Calculated band gaps of crystals of space group C2 that contain phosphorus

The table below lists the band gaps of 10 crystals of space group C2 that contain phosphorus, calculated with r2SCAN in GPAW. The calculations start from structures that had been relaxed beforehand with PBEsol. Unlike the other columns, the mean atomic mass comes from the formula alone and not from the calculations.

```
crystal       band gap (eV)  mean atomic mass (u)
Cd2Ge2As3P              0.4                    78
Cd2Ge2Bi2AsP            0.0                   112
BPS2O2                  3.1                    23
Ga2In4As5P              0.4                    84
AlAgAs2P2               1.1                    58
Cd2Ge2Bi3P              0.0                   128
KInP2O7                 4.7                    30
Nb4AsP3                 0.0                    67
KInP2S7                 2.5                    40
Cd2Ge2BiAs2P            0.0                    95
```

- Where the mean atomic mass is higher, the band gap is mostly smaller.
- Not every pair follows the pattern. For Ga2In4As5P and Nb4AsP3, the mean atomic masses are 84 u and 67 u, so Ga2In4As5P has the higher mean atomic mass, yet the band gaps are 0.4 eV and 0.0 eV, and the band gap of Ga2In4As5P is the larger one.
- Averaged over the 6 crystals that contain arsenic, the band gap is 0.3 eV, compared with 2.6 eV for the rest.

Calculations of this kind do not show whether all of these crystals can be made, and some of them exist only on paper.